## Computed elastic constant C11, elastic constant C44 and elastic constant C12 of crystals that contain nickel

The table below lists the elastic constant C11, elastic constant C44 and elastic constant C12 of 13 crystals that contain nickel, calculated with MACE-MPA-0 in MACE 0.3.16. The calculations say nothing about whether each of these crystals can be made. Some of them have so far existed only on paper.

\begin{tabular}{lrrrr}
\hline
crystal & structure & C11 (GPa) & C44 (GPa) & C12 (GPa) \\
\hline
Fe3Co4Ni5 & P4/mmm & 241 & 119 & 159.51 \\
Ni2CuSn & F-43m & 127 & 87 & 154.01 \\
NbNi4 & I4/m & 291 & 118 & 153.82 \\
CoNiPd & P3m1 & 320 & 82 & 139.24 \\
Co2Ni3Si10 & I4/mmm & 283 & 85 & 116.89 \\
CdNiO2 & R-3m & 277 & 79 & 113.79 \\
Ni3Au3Sn2 & P-6m2 & 101 & 39 & 101.69 \\
InCoNi & P3m1 & 144 & 54 & 87.13 \\
Sr2FeNiO6 & P4/mmm & 216 & 78 & 82.94 \\
Al7GaNi4 & R3m & 173 & 46 & 74.44 \\
SmFeNiSn2 & I-4m2 & 98 & 6 & 54.83 \\
AlNi2AgTe4 & I-42m & 74 & 22 & 51.40 \\
BaNiCuP2 & I-4m2 & 148 & 36 & 22.60 \\
\hline
\end{tabular}

With 320 GPa, the elastic constant C11 of CoNiPd is the highest in this table. The elastic constant C11 of AlNi2AgTe4, 74 GPa, is the lowest. The elastic constant C44 and the elastic constant C11 tend to move together in this table, although not every pair of crystals follows the pattern.

One exception is Fe3Co4Ni5, whose elastic constant C44 of 119 GPa is higher than the 82 GPa of CoNiPd, whilst its elastic constant C11, 241 GPa, is lower than 320 GPa. If you split the table into the 3 crystals that contain tin and the rest, the mean elastic constant C11 is 109 GPa for the first group and 217 GPa for the second.